# Volume per atom, formation energy, density and minimum direct gap for a set of crystals of four elements

For 10 crystals of four elements, volume per atom, formation energy, density and minimum direct gap were computed with CP2K 2026.2 at the PBE+D3 level and are collected below.

```
crystal      structure  volume per atom (Å³)  formation energy (eV/atom)  density (g/cm³)  minimum direct gap (eV)
SrSn2PbO6        I-42m                 14.02                       −1.74             7.44                      1.5
Ba2SbPO6         Fm-3m                 13.68                       −2.10             6.35                      2.3
Cs2BaPbBr6      P4/mmm                 45.95                       −1.92             3.94                      2.3
Zn3Cd5SeS7         R3m                 23.56                       −0.78             4.68                      1.1
Al2In4As3P3       Pmm2                 25.49                       −0.35             4.51                      0.6
CaSn2PbO6        I-42m                 13.61                       −1.73             7.08                      1.6
MgZnCdO3            Cm                 13.53                       −1.69             5.12                      0.9
Al2GaAs2P           Cm                 22.34                       −0.50             3.77                      1.7
AlIn3SbP3          R3m                 26.76                       −0.25             4.55                      0.3
AlGaSbP           Pmm2                 24.89                       −0.31             4.16                      0.4
```

Crystals with a larger volume per atom tend to have a lower density. An exception is AlIn3SbP3, whose volume per atom of 26.76 Å³ exceeds that of Al2GaAs2P (22.34 Å³), yet whose density (4.55 g/cm³) is higher than that of Al2GaAs2P (3.77 g/cm³).

The higher density of AlIn3SbP3 compared with Al2GaAs2P, despite more volume per atom, follows from its heavier atoms: the mean atomic mass is 73.27 u against 50.75 u. Density is mean atomic mass divided by volume per atom. Densities range from 3.77 g/cm³ for Al2GaAs2P to 7.44 g/cm³ for SrSn2PbO6. Crystals that contain oxygen (4 in total) have a mean density of 6.50 g/cm³, against 4.27 g/cm³ for the others.

Whether each of these crystals can be synthesised is not settled by such calculations. Some of them exist only on paper.